### Table of maximum zone-centre phonon frequency without LO shift, Young's modulus, volume per atom and Debye temperature for crystals that contain gallium

Each of the 17 crystals that contain gallium in the table was calculated with SevenNet-l3i5 in SevenNet 0.13.0, and the rows give the resulting maximum zone-centre phonon frequency without LO shift, Young's modulus, volume per atom and Debye temperature.

\begin{tabular}{lrrrr}
\hline
crystal & max. phonon at Γ, no LO shift (cm⁻¹) & Young's modulus (GPa) & volume per atom (Å³) & elastic Debye temperature (K) \\
\hline
Sc4AlGaN6 (C2/m) & 714 & 241.2 & 10.709 & 674 \\
ScTiGa2O6 (R3) & 574 & 161.7 & 10.771 & 522 \\
Al5GaN6 (P31m) & 717 & 279.7 & 10.803 & 821 \\
Sc2AlGaO6 (P-6m2) & 686 & 222.7 & 10.966 & 670 \\
ScGaO3 (R32) & 630 & 196.7 & 11.017 & 584 \\
ScAlGa2O6 (Cm) & 746 & 181.4 & 11.284 & 583 \\
LuGaIn2O6 (R3) & 600 & 171.3 & 12.508 & 420 \\
Ga2Ge2O7 (C2/c) & 867 & 122.9 & 12.558 & 453 \\
GdGa2InO6 (Cm) & 642 & 125.7 & 13.001 & 386 \\
GaBiO4 (P3\_121) & 673 & 12.2 & 17.116 & 117 \\
SrTiGaIr (F-43m) & 230 & 87.7 & 17.765 & 238 \\
Ga2Pt3Sn2 (Cm) & 205 & 58.9 & 19.593 & 168 \\
GaAlSb2 (P4/mmm) & 172 & 55.5 & 23.843 & 217 \\
Sc2GaInSe6 (R3) & 234 & 34.0 & 25.147 & 183 \\
AlGa2In2As5 (R3m) & 318 & 69.2 & 26.094 & 262 \\
AlGa2InSe6 (Cm) & 396 & 27.1 & 26.654 & 167 \\
AlGaIn2Sb4 (P-4m2) & 270 & 39.0 & 33.150 & 177 \\
\hline
\end{tabular}

The maximum zone-centre phonon frequency without LO shift spans from 172 cm⁻¹ for GaAlSb2 to 867 cm⁻¹ for Ga2Ge2O7. In most pairs of crystals, the one with the larger volume per atom has the lower maximum zone-centre phonon frequency without LO shift. Compare Ga2Ge2O7 with ScTiGa2O6: although Ga2Ge2O7 has the larger volume per atom, 12.558 Å³ as opposed to 10.771 Å³, its maximum zone-centre phonon frequency without LO shift (867 cm⁻¹) is higher than that of ScTiGa2O6 (574 cm⁻¹). The 8 crystals that contain oxygen have a mean maximum zone-centre phonon frequency without LO shift of 677 cm⁻¹, the others one of 362 cm⁻¹.